**Calculated electron affinity, band gap and ionisation energy of films that contain silver**

This entry covers 6 films that contain silver. Their electron affinity, band gap and ionisation energy were calculated with HSE03, using VASP 6.6.1. The crystal structures had been relaxed with PBEsol before these calculations.

```
crystal         crystal structure                     film  electron affinity (eV)  band gap (eV)  ionisation energy (eV)
Ag6TeO6(11-20)                R-3                    5.1 Å                    4.58          0.792                   5.376
TiAg4S4(100)                I-42m                   11.8 Å                    4.55          1.521                   6.072
Ag2Se(100)             P2_12_12_1                    9.0 Å                    4.07          1.763                   5.829
AgCl(001)               rock salt                    5.4 Å                    3.91          2.580                   6.494
Li3Ag2I5(110)                   –  10 Å, Ag at the surface                    3.74          2.622                   6.364
AgHF2(11-20)                 R-3m                    9.3 Å                    3.51          3.490                   7.002
```

The order by electron affinity is the exact reverse of the order by band gap.